**Crystals that contain tellurium: elastic constant C33, bulk modulus and elastic constant C44**

This entry collects the elastic constant C33, bulk modulus and elastic constant C44 of 18 crystals that contain tellurium. The values are results of SevenNet-l3i5 calculations performed with SevenNet.

\begin{tabular}{lrrrr}
\hline
crystal & structure & C33 (GPa) & bulk modulus (GPa) & C44 (GPa) \\
\hline
LaCeTa2Te2 & P4mm & 82 & 67.59 & 2 \\
NbTeF2 & P4/mmm & 253 & 83.52 & 16 \\
Pb3TeSeS & P3m1 & 62 & 43.94 & 33 \\
MnZnTe2 & P312 & 60 & 44.60 & 7 \\
Re3MoTe4S4 & R3m & 63 & 47.91 & 15 \\
ThAsTe & P4/nmm & 93 & 67.18 & 27 \\
MgPbTeSe & R3m & 59 & 42.46 & 23 \\
AlTlCdTe4 & I-4 & 33 & 22.76 & 15 \\
Li2PbTeO6 & R3 & 180 & 98.24 & 65 \\
ZnCd2HgTe4 & P3m1 & 66 & 35.73 & 11 \\
MgZn2CdTe4 & P3m1 & 70 & 37.90 & 13 \\
Be4HgTe5 & I-4m2 & 71 & 43.95 & 25 \\
LiInTe2 & R-3m & 47 & 31.27 & 11 \\
ZnHg4Te4Se & I-4 & 47 & 37.13 & 20 \\
TiPbTeO2 & P4/mmm & 116 & 95.13 & 3 \\
Zn4TeSe3 & P3m1 & 100 & 51.66 & 16 \\
Hg4TeSe3 & P3m1 & 63 & 38.84 & 10 \\
Pd3Bi2Te2 & R-3m & 136 & 74.46 & 24 \\
\hline
\end{tabular}

The bulk modulus ranges from 22.76 GPa for AlTlCdTe4 to 98.24 GPa for Li2PbTeO6. Crystals with a higher elastic constant C33 tend, on the whole, to have a higher bulk modulus as well. The tendency does not hold for MgZn2CdTe4 and MnZnTe2. With an elastic constant C33 of 70 GPa, MgZn2CdTe4 lies above MnZnTe2 at 60 GPa, yet the bulk modulus of MgZn2CdTe4 is lower, with 37.90 GPa against 44.60 GPa. ZnCd2HgTe4 and MgPbTeSe also run counter to the general trend: with 66 GPa against 59 GPa, ZnCd2HgTe4 has the higher elastic constant C33, while its bulk modulus (35.73 GPa) is lower than that of MgPbTeSe (42.46 GPa). The mean bulk modulus is 32.13 GPa for the 3 crystals that contain cadmium, as against 57.86 GPa for the rest of the table.